### Films that contain calcium: minimum direct gap, ionisation energy and electron affinity

This table records the minimum direct gap, ionisation energy and electron affinity obtained for 7 films that contain calcium. All values were calculated with LDA in SIESTA. Before these calculations, the structures had been relaxed with r2SCAN.

| crystal | crystal structure | film | minimum direct gap (eV) | ionisation energy (eV) | electron affinity (eV) |
|---|---|---|---|---|---|
| CaLi2SiO4(100) | I-42m | 5.0 Å | 3.44 | 6.75 | 3.31 |
| CaBrCl(110) | P2/m | 3.5 Å | 4.16 | 6.37 | 2.22 |
| CaC2(010) | C2/c | 4.1 Å | 3.33 | 5.93 | 2.68 |
| CaCd2C3N6(010) | C2/m | 10.7 Å | 2.84 | 5.65 | 3.06 |
| Ca4Bi2O(100) | I4/mmm | 4.7 Å | 1.06 | 3.15 | 2.09 |
| Sr2Ca2BiSbO(100) | I4mm | 4.8 Å | 1.07 | 2.84 | 1.77 |
| Ca2Ge(010) | Pnma | 9.6 Å | 0.29 | 2.36 | 2.08 |

A larger electron affinity generally went together with a higher ionisation energy. CaCd2C3N6(010) was an exception when compared with CaBrCl(110). Its electron affinity was larger, 3.06 eV against 2.22 eV, and yet its ionisation energy was lower, 5.65 eV against 6.37 eV. Of all entries, the electron affinity of CaLi2SiO4(100) was largest (3.31 eV), and that of Sr2Ca2BiSbO(100) was smallest (1.77 eV).